For 10 crystals of space group P-4m2 that contain oxygen we calculated the band gap and effective electron mass with PBEsol, using VASP 6.6.1, and the results are collected in the table below. The column of mean atomic masses is derived from the formulas, not from the calculations.

```
crystal         band gap (eV)  mean atomic mass (u)  electron mass (mₑ)
Zr2Hf2SiGe3O16          4.412                  43.4               0.589
Hf2GeSnO8               3.969                  56.4               1.134
Si3SnO8                 3.552                  27.6               0.740
Si2SnCO8                3.167                  26.2               0.770
Hf3SnO8                 2.610                  65.2               0.438
Mg3CdO4                 1.701                  31.2               0.305
ZrSO                    1.348                  46.4               1.125
Zr3GeO8                 1.090                  39.5               0.351
Al2CO                   0.919                  20.5               0.256
SiGePb2O8               0.543                  53.6               0.216
```

The band gap tends to follow the effective electron mass, being larger for most crystals whose effective electron mass is larger. ZrSO and Zr2Hf2SiGe3O16 go against this tendency: with an effective electron mass of 1.125 mₑ, ZrSO exceeds Zr2Hf2SiGe3O16 (0.589 mₑ) in this respect, yet its band gap, 1.348 eV, is smaller than that of Zr2Hf2SiGe3O16, 4.412 eV. Taken as a group, the 3 crystals that contain hafnium average 3.664 eV in band gap, against 1.760 eV for all other entries.

Band gaps calculated with PBEsol are usually smaller than measured ones.